**Results for crystals that contain phosphorus: maximum zone-centre phonon frequency without LO shift, mean nearest-neighbour distance, density of states near the Fermi level and band gap**

This report covers 18 crystals that contain phosphorus. For each of them I calculated the maximum zone-centre phonon frequency without LO shift, mean nearest-neighbour distance, density of states near the Fermi level and band gap with PBE in VASP, and the table gives the values.

```
crystal,structure,"max. phonon at Γ, no LO shift (cm⁻¹)",mean nearest-neighbour distance (Å),DOS within 0.2 eV of the Fermi level (states/eV per atom),band gap (eV)
MgIn2SbP,P6_3mc,220,2.7861,0.22,0.00
Sb2AsP,P-4m2,232,2.7131,0.41,0.00
Y4PSe3,Pm-3m,253,2.8692,0.40,0.00
ScCuP2,P4/nmm,317,2.5153,0.21,0.00
Ga2SbP,R3m,328,2.4656,0.05,0.00
Ta2AsP,Imm2,375,2.5600,0.14,0.00
AlSbP2,P-4m2,377,2.4738,0.34,0.00
WP,WC type,392,2.4682,0.40,0.00
MoP,WC type,398,2.4604,0.41,0.00
BaFe2AsP,I4mm,400,2.4626,0.58,0.00
CaPd2P2,I4/mmm,430,2.4991,0.38,0.00
P2Te,P6_3/mmc,472,2.3415,0.56,0.00
In4AsP2N,R3m,473,2.4498,0.09,0.00
BeInP,P4/nmm,544,2.4956,0.21,0.00
Cu2PbPN,P4/mmm,565,2.2593,0.67,0.00
AlMo4P2C,P-3m1,565,2.3481,0.80,0.00
Li2PbPN,P4/mmm,583,2.2661,0.52,0.00
AlB3Sb2P2,Amm2,627,2.1364,0.16,0.00
```

Of the crystals in the table, AlB3Sb2P2 has the highest maximum zone-centre phonon frequency without LO shift (627 cm⁻¹) and MgIn2SbP the lowest maximum zone-centre phonon frequency without LO shift (220 cm⁻¹). Broadly, a crystal with a higher maximum zone-centre phonon frequency without LO shift has a smaller mean nearest-neighbour distance in these results. The trend does not hold for BeInP and MoP. Although the maximum zone-centre phonon frequency without LO shift of BeInP is higher (544 cm⁻¹ compared with 398 cm⁻¹), its mean nearest-neighbour distance of 2.4956 Å is larger than the 2.4604 Å of MoP. Averaged over the 3 crystals that contain nitrogen, the maximum zone-centre phonon frequency without LO shift is 540 cm⁻¹. For the rest it is 395 cm⁻¹. As is usual for PBE, the calculated band gaps are likely smaller than measured ones.